# Maximum atomic spin moment, band gap on the k-point mesh and volume per atom across a set of crystals that contain rubidium

For 11 crystals that contain rubidium, the table gives the maximum atomic spin moment, band gap on the k-point mesh and volume per atom obtained from PBE+U calculations in VASP. Zero stands for any gap under 0.1 eV.

| crystal | max. spin moment of an atom (μB) | gap on the k-point mesh (eV) | volume per atom (Å³) |
|---|---|---|---|
| RbK3Ni2O4 (Cccm) | 1.74 | 1.2 | 18.3 |
| CsRbVF7 (Pmmn) | 0.00 | 2.4 | 19.6 |
| RbMnW2O8 (C2/c) | 3.83 | 1.6 | 19.3 |
| RbZn3FeF9 (P-6c2) | 3.79 | 1.9 | 19.0 |
| CsRb3MnO4 (P-1) | 2.96 | 0.9 | 22.6 |
| Rb2Zn3NiF10 (P-1) | 1.84 | 3.4 | 15.6 |
| Rb3V2CrO8 (P-3m1) | 2.88 | 2.9 | 16.6 |
| CsRbMn2F10 (Pmc2_1) | 2.96 | 2.3 | 17.6 |
| Rb3Cr5O9 (P31m) | 3.11 | 1.1 | 24.9 |
| Rb4MnO4 (P-1) | 2.96 | 0.9 | 21.9 |
| Rb4Mn2O5 (C2/c) | 3.90 | 0.2 | 21.2 |

Where the band gap on the k-point mesh is larger, the volume per atom is usually smaller. With a band gap on the k-point mesh of 2.4 eV, CsRbVF7 exceeds RbK3Ni2O4 (1.2 eV) in this respect, yet the volume per atom of CsRbVF7, 19.6 Å³, is larger than that of RbK3Ni2O4, 18.3 Å³. Another exception is Rb3Cr5O9 compared with Rb4Mn2O5. Although the band gap on the k-point mesh of Rb3Cr5O9 is larger (1.1 eV versus 0.2 eV), its volume per atom (24.9 Å³) is larger than that of Rb4Mn2O5 (21.2 Å³). Calculations of this kind do not show whether all of these crystals can be made, and some exist only on paper.